Below are 11 crystals that contain molybdenum with their maximum atomic spin moments, as calculated in SIESTA with LDA. Unlike the other columns, the mean atomic mass needs no calculation beyond the formula.

| crystal | mean atomic mass (u) | max. spin moment of an atom (μB) |
|---|---|---|
| ReMoTe4 (P-6m2) | 132 | 0.00 |
| RuMo (CsCl type) | 99 | 0.00 |
| CoRu2Mo (P-6m2) | 89 | 0.84 |
| ScMnCoMo (P4mm) | 64 | 0.00 |
| ZrHfWMoO8 (P2) | 56 | 1.73 |
| Ba4Cr2WMoO12 (I4/mmm) | 56 | 2.11 |
| VMoSeS3 (P3m1) | 54 | 0.53 |
| ZrHfNbMoO8 (P2) | 49 | 1.86 |
| Sr4Cr2WMoO12 (I4/mmm) | 46 | 2.07 |
| Nb3MoO8 (Cmmm) | 42 | 0.00 |
| V3MoO8 (C2/m) | 31 | 0.00 |

The mean maximum atomic spin moment is 1.97 μB for the 3 crystals that contain tungsten and 0.40 μB for all other crystals in the table. We see no clear connection between the mean atomic mass and the maximum atomic spin moment here.